# Computed band gap, ionisation energy and surface energy of films that contain silver

Here you will find calculated values of the band gap, ionisation energy and surface energy for 13 films that contain silver. The calculations were done with r2SCAN in VASP 6.6.1.

```
crystal          crystal structure    film  band gap (eV)  ionisation energy (eV)  surface energy (J/m²)
Ag2S3(100)                    Fdd2  12.0 Å           1.28                     5.6                   0.46
KAg2AsO4(100)                I-42m  14.7 Å           0.88                     5.4                   0.38
Cs2YAgF6(110)                Fm-3m   6.6 Å           3.58                     6.4                   0.32
InAgSe2(110)                 I-42d   4.3 Å           2.23                     6.1                   0.31
AgHF2(11-20)                  R-3m   3.7 Å           2.95                     6.6                   0.23
Ag2S(100)                 P4_32_12   4.5 Å           0.79                     5.1                   0.42
Ag2HgGeSe4(100)              I-42m  11.8 Å           0.99                     6.1                   0.39
Ag4WO4(001)                 I4/mmm   7.3 Å           0.15                     5.0                   0.57
TaAgS3(110)                   Cmcm  13.0 Å           0.26                     5.5                   0.86
AgReO4(001)                 I4_1/a   5.7 Å           2.23                     7.3                   0.27
TlAgSe(010)                   Pnma   4.6 Å           1.16                     4.0                   0.25
BaAgAs(11-20)             P6_3/mmc   9.0 Å           0.69                     3.4                   0.77
Ag2O(111)                    Pn-3m   8.3 Å           0.72                     5.2                   0.66
```

The band gap ranges from 0.15 eV for Ag4WO4(001) to 3.58 eV for Cs2YAgF6(110). The surface energy and the band gap tend to run in opposite directions here: a higher surface energy usually comes with a smaller band gap.

Compare Ag2S3(100) with KAg2AsO4(100). Although Ag2S3(100) has the higher surface energy (0.46 J/m², against 0.38 J/m² for KAg2AsO4(100)), its band gap of 1.28 eV is larger than the 0.88 eV of KAg2AsO4(100). Another case is Cs2YAgF6(110), whose surface energy of 0.32 J/m² is higher than the 0.25 J/m² of TlAgSe(010), while its band gap, 3.58 eV, is larger than the 1.16 eV of TlAgSe(010).